Here are 16 crystals that contain gallium. The columns show band gaps. These are calculated values. The method is PBEsol0, and the program is VASP. Before these calculations, the structures were relaxed. The method for that step was PBEsol. One column is not computed: the mean atomic mass. It is taken from the formula.

```
crystal,band gap (eV),mean atomic mass (u)
Ga4InSb5 (I-4),1.266,100
Al2GaIn3Sb6 (P3m1),1.141,100
GaIn2As3 (P3m1),0.950,87
Ga5Sb3AsP (R3m),0.507,82
GaInBi2O6 (P-6m2),2.968,70
Ga3SbP2 (I-4m2),1.843,65
GaIn2BiO6 (R3),3.524,60
Ga7As2P3N2 (Cm),1.930,54
GaCuW2O8 (P2),2.134,52
Sc2GaIn3N6 (C2/m),3.404,49
Ga4InN5 (I-4),3.058,46
ScGaInN3 (P3m1),3.545,45
YGa2InO6 (R3),4.841,44
ScGa2InO6 (R3),5.157,40
ScGaCu2O4 (P-3m1),3.211,38
Y2ScAl2GaN6 (C2),2.860,36
```

There is an inverse trend here. Where the mean atomic mass is higher, the band gap is mostly smaller. An exception is GaIn2BiO6 compared with Y2ScAl2GaN6. Its mean atomic mass is higher: 60 u versus 36 u. Its band gap is larger: 3.524 eV versus 2.860 eV.

The same kind of exception appears with GaInBi2O6 and Ga7As2P3N2. GaInBi2O6 has the higher mean atomic mass of the two. It has 70 u, and Ga7As2P3N2 has 54 u. The band gap of GaInBi2O6 is nonetheless larger. GaInBi2O6 has 2.968 eV, and Ga7As2P3N2 has 1.930 eV. Averages help here. The 4 crystals that contain antimony reach a mean band gap of 1.189 eV. The rest give a mean of 3.132 eV.

Calculations like these leave one question open. Can each crystal actually be made? They do not say, and some crystals here are only predicted.